# Crystals of space group P3m1: volume per atom and elastic constant C13

This page gathers volume per atom and elastic constant C13 for 8 crystals of space group P3m1. None of these numbers are measured. They come from PET-OMat-S calculations run in UPET 0.3.1.

```
crystal      volume per atom (Å³)  C13 (GPa)
Ti2MoCN2                     9.95      194.0
HfCrWC3                     10.51      169.0
V3WSi2C2                    11.77      161.7
HfSnC2                      16.21       92.2
InCuAgPd                    17.25       85.9
CdGePN                      18.76       34.4
Al2Ga3In3P8                 22.90       34.1
AlGa2Sb2As                  27.76       23.3
```

In this set, every step up in volume per atom is a step down in elastic constant C13, so the two rankings are mirror images.